Calculated mean nearest-neighbour distances of crystals of three elements

Using UPET at the PET-MAD-S 1.6 level, the mean nearest-neighbour distances were worked out for 20 crystals of three elements, as the table shows. Unlike the other columns, the mean atomic mass required no calculation beyond the formula.

<table>
<tr><th>crystal</th><th>structure</th><th>mean atomic mass (u)</th><th>mean nearest-neighbour distance (Å)</th></tr>
<tr><td>Mg2TeS</td><td>Pmn2_1</td><td>52</td><td>2.5434</td></tr>
<tr><td>SnSiO4</td><td>F-43m</td><td>35</td><td>1.6555</td></tr>
<tr><td>CsAuI3</td><td>I4/mmm</td><td>142</td><td>2.9628</td></tr>
<tr><td>MgCu2O3</td><td>Pmmn</td><td>33</td><td>1.9250</td></tr>
<tr><td>AlGa5As6</td><td>R3</td><td>69</td><td>2.4549</td></tr>
<tr><td>Sr2TiO4</td><td>I4/mmm</td><td>41</td><td>2.1130</td></tr>
<tr><td>Cd2AsBr</td><td>P3m1</td><td>95</td><td>2.6292</td></tr>
<tr><td>CaLiPb2</td><td>F-43m</td><td>115</td><td>3.3044</td></tr>
<tr><td>Ti2NbAl3</td><td>P-3m1</td><td>45</td><td>2.6591</td></tr>
<tr><td>InAlN2</td><td>Pmn2_1</td><td>42</td><td>1.9473</td></tr>
<tr><td>SiSn2Pb</td><td>P2_1/m</td><td>118</td><td>2.6409</td></tr>
<tr><td>ZrSnH3</td><td>Cmcm</td><td>43</td><td>1.9668</td></tr>
<tr><td>HfPb2Se4</td><td>I4/mmm</td><td>130</td><td>2.6719</td></tr>
<tr><td>WMo3N2</td><td>Imm2</td><td>83</td><td>2.1022</td></tr>
<tr><td>LuGaIn2</td><td>P4/mmm</td><td>119</td><td>3.0882</td></tr>
<tr><td>InAsF4</td><td>Cmmm</td><td>44</td><td>2.1437</td></tr>
<tr><td>YNbO4</td><td>P-4m2</td><td>41</td><td>2.0969</td></tr>
<tr><td>Ba6LiSc</td><td>P-6m2</td><td>109</td><td>4.0336</td></tr>
<tr><td>Cu3Ag3Au2</td><td>P4mm</td><td>114</td><td>2.6758</td></tr>
<tr><td>Mg2Zn3S5</td><td>R3m</td><td>41</td><td>2.3604</td></tr>
</table>

Crystals with a higher mean atomic mass mostly had a larger mean nearest-neighbour distance as well. A counterexample came from HfPb2Se4 and Ba6LiSc: with 130 u the mean atomic mass of HfPb2Se4 was higher than the 109 u of Ba6LiSc, but its mean nearest-neighbour distance of 2.6719 Å was smaller than 4.0336 Å.